Data set on crystals that contain zirconium, with elastic constant C13, product of resistivity and mean free path and volume per atom

This entry records elastic constant C13, product of resistivity and mean free path and volume per atom of 13 crystals that contain zirconium. The values were calculated with PBEsol, using the unnamed code.

```
crystal    structure  C13 (GPa)  resistivity × mean free path (×10⁻¹⁶ Ω m²)  volume per atom (Å³)
ZrTaNbRu3       P4mm     177.85                                       9.345                15.980
ZrHfRuN3        P3m1     193.65                                      12.364                10.782
ZrTiGe        I4/mmm      67.92                                      13.794                17.812
ZrTaGe2         R-3m     121.75                                      14.751                18.594
ZrNiSi4         R-3m      80.67                                      26.378                15.411
ZrN        rock salt     104.80                                       6.580                11.793
ZrVWC2           R3m     163.14                                      15.024                11.983
Zr2NbCN2       P-3m1     184.52                                      10.430                11.630
ZrTaAl2       P4/mmm     103.92                                      11.145                17.457
Zr2RuN3        P-3m1     187.76                                      12.440                10.871
Zr2AlSb3       P-4m2      56.96                                      22.474                22.027
ZrTiVC2          R3m      87.35                                      12.685                12.231
ZrTaN2         P-6m2     173.11                                      12.500                11.025
```

On the whole, a higher elastic constant C13 went with a smaller volume per atom in this table. The comparison of ZrTaNbRu3 with ZrN ran the other way. With 177.85 GPa against 104.80 GPa, ZrTaNbRu3 had the higher elastic constant C13, yet its volume per atom of 15.980 Å³ was larger than the 11.793 Å³ of ZrN. Crystals that contain ruthenium, 3 in all, averaged 186.42 GPa in elastic constant C13, against 114.41 GPa for the remaining ones.